# Point defects in crystals that contain silicon: outward shift of the neighbours and defect formation energy

Here are 7 point defects in crystals that contain silicon. For each I give the outward shift of the neighbours and defect formation energy as I calculated them at the PET-MAD-S 1.6 level with UPET.

| crystal | crystal structure | defect | mean outward shift of neighbours (Å) | defect formation energy (eV) |
|---|---|---|---|---|
| Si7Ge | R3 | Si-on-Ge antisite, cell of 32 atoms | -0.04 | 1.581 |
| Si4GeC | Imm2 | Si-on-Ge antisite, cell of 30 atoms | -0.08 | -0.399 |
| SiGe5N8 | R-3m | N vacancy (next to 3 Ge and 1 Si), cell of 27 atoms | 0.05 | 2.301 |
| SiC | Imm2 | Si-on-C antisite (site 1 of 3), cell of 30 atoms | 0.29 | 3.726 |
| SiGe2C | Cm | C vacancy (site 1 of 2), cell of 31 atoms | -0.12 | 1.035 |
| W3MoSi8 | Cmmm | Si vacancy (next to 3 Mo, 5 Si and 2 W), cell of 35 atoms | -0.03 | 1.734 |
| Ru4Si3Ge | R3 | Ru vacancy (next to 1 Ge, 6 Ru and 6 Si), cell of 31 atoms | -0.05 | 1.675 |

The Si-on-C antisite in SiC comes out on top in outward shift of the neighbours at 0.29 Å, while the C vacancy in SiGe2C sits at the bottom with -0.12 Å. There is a loose tendency for crystals with a larger outward shift of the neighbours to have a higher defect formation energy too. I'd point out the Si-on-Ge antisite in Si7Ge and the Ru vacancy in Ru4Si3Ge as a counterexample. The Si-on-Ge antisite in Si7Ge has an outward shift of the neighbours of -0.04 Å and the Ru vacancy in Ru4Si3Ge one of -0.05 Å, while their defect formation energies are 1.581 eV and 1.675 eV, so the defect formation energy of the Si-on-Ge antisite in Si7Ge is lower.

I treated the defects as neutral and took the pure elements as the source and sink of exchanged atoms.